# Point defects in crystals that contain oxygen, calculated gap between filled and empty levels and maximum shift of a host atom

Table lists 7 point defects in crystals that contain oxygen with gap between filled and empty levels and maximum shift of a host atom, calculated with PBE in GPAW.

```
crystal     crystal structure                                               defect  gap between filled and empty levels (eV)  max. shift of a host atom (Å)
Si3GeO8                    C2    Ge-on-Si antisite (site 2 of 2), cell of 24 atoms                                      4.27                           0.17
SiGe3O8                  Cmmm    Si-on-Ge antisite (site 1 of 2), cell of 24 atoms                                      1.87                           0.09
GeSnO4                   Cmmm  O vacancy (next to 1 Ge and 2 Sn), cell of 23 atoms                                      1.30                           0.18
GeO2                 P4_2/mnm                          O vacancy, cell of 23 atoms                                      1.11                           0.10
Na2SeO4                  Fddd                    Na interstitial, cell of 29 atoms                                      0.52                           0.47
CaWO4                  I4_1/a                         Ca vacancy, cell of 23 atoms                                      0.00                           0.22
Bi4BrCl3O4               Amm2                    Br interstitial, cell of 25 atoms                                      0.00                           2.56
```

4 crystals contain germanium. Their mean gap between filled and empty levels is 2.14 eV, against 0.17 eV for the rest. Where the gap between filled and empty levels is larger, the maximum shift of a host atom is mostly smaller. Counterexample: gap between filled and empty levels of the Ge-on-Si antisite in Si3GeO8 is larger than that of the Si-on-Ge antisite in SiGe3O8 (4.27 eV, 1.87 eV), yet the maximum shift of a host atom of the Ge-on-Si antisite in Si3GeO8 is larger (0.17 Å, 0.09 Å).